**The formation energy and maximum atomic spin moment of crystals of space group P-6**

We calculated the formation energy and maximum atomic spin moment of 12 crystals of space group P-6. The method was PBE, and the program was VASP. The results fill the table below. No calculation went into the mean atomic mass. The formula determines it.

| crystal | formation energy (eV/atom) | max. spin moment of an atom (μB) | mean atomic mass (u) |
|---|---|---|---|
| Cr2Ni12P7 | -0.48 | 2.90 | 48.82 |
| Mn3Ni3AsP2 | -0.47 | 2.52 | 53.08 |
| Lu2Ni12As7 | -0.51 | 0.00 | 75.18 |
| Mn3Ni3BiP2 | -0.24 | 2.88 | 67.98 |
| La2Ni12As7 | -0.53 | 0.00 | 71.74 |
| Lu2Ni12P7 | -0.77 | 0.00 | 60.53 |
| Li5Ni9As7 | -0.48 | 0.00 | 51.78 |
| Ti2Fe12P7 | -0.69 | 1.10 | 46.79 |
| Mn3Pt3SbP2 | -0.25 | 3.63 | 103.75 |
| V12AsP6 | -0.80 | 0.00 | 45.90 |
| Mn3Ni3SbP2 | -0.36 | 2.54 | 58.29 |
| Fe12As3P4 | -0.29 | 2.18 | 53.62 |

As a rule, the formation energy goes up with the maximum atomic spin moment. It is a tendency, not a law. The tendency does not hold for Cr2Ni12P7 and Fe12As3P4. With 2.90 μB against 2.18 μB, Cr2Ni12P7 has the larger maximum atomic spin moment, but with -0.48 eV/atom against -0.29 eV/atom, its formation energy is lower. A further case involves Ti2Fe12P7 and Li5Ni9As7. With a maximum atomic spin moment of 1.10 μB, Ti2Fe12P7 is ahead of Li5Ni9As7, which has 0.00 μB. But the formation energy of Ti2Fe12P7 comes to -0.69 eV/atom, and that of Li5Ni9As7 to -0.48 eV/atom. So the formation energy of Ti2Fe12P7 is lower.